Calculated Poisson's ratio, basal-plane product of resistivity and mean free path and basal-plane Drude plasma energy across crystals that contain tungsten

Here we have 11 crystals that contain tungsten. Their Poisson's ratio, basal-plane product of resistivity and mean free path and basal-plane Drude plasma energy were computed with r2SCAN, using the unnamed code.

| crystal | Poisson's ratio | basal-plane product of resistivity and mean free path (×10⁻¹⁶ Ω m²) | basal-plane Drude plasma energy (eV) |
|---|---|---|---|
| TaNbW2 (P4/mmm) | 0.37 | 6.428 | 8.0 |
| PtWMo2 (P4/mmm) | 0.32 | 6.363 | 7.4 |
| CuRuW2 (I4/mmm) | 0.35 | 8.804 | 5.9 |
| TiW2 (I4/mmm) | 0.40 | 5.730 | 6.8 |
| TaWSi2Ge2 (P4/mmm) | 0.17 | 17.856 | 4.5 |
| AgIr2W (P4/mmm) | 0.31 | 5.640 | 7.8 |
| TiWGe2 (P4mm) | 0.27 | 9.095 | 6.1 |
| NbWSi4 (P4/mmm) | 0.17 | 17.275 | 4.4 |
| ZrVWC2 (R3m) | 0.25 | 15.750 | 4.2 |
| TiWC (I-4m2) | 0.30 | 17.458 | 3.2 |
| TiTaW2 (P4/mmm) | 0.37 | 4.887 | 7.9 |

The basal-plane product of resistivity and mean free path and the Poisson's ratio tend to move in opposite directions: where the basal-plane product of resistivity and mean free path is larger, the Poisson's ratio is mostly lower. The tendency does not hold for TaNbW2 and AgIr2W. The basal-plane product of resistivity and mean free path is 6.428 ×10⁻¹⁶ Ω m² for TaNbW2 and 5.640 ×10⁻¹⁶ Ω m² for AgIr2W, while the Poisson's ratio is 0.37 and 0.31 respectively, so the Poisson's ratio of TaNbW2 is higher. Likewise, when we compare TiWC with ZrVWC2, we see a larger basal-plane product of resistivity and mean free path for TiWC (17.458 ×10⁻¹⁶ Ω m² vs. 15.750 ×10⁻¹⁶ Ω m²) together with a higher Poisson's ratio (0.30 vs. 0.25). NbWSi4 and TiWC have nearly the same basal-plane product of resistivity and mean free path (17.275 ×10⁻¹⁶ Ω m² and 17.458 ×10⁻¹⁶ Ω m²), but clearly different Poisson's ratios: 0.17 against 0.30.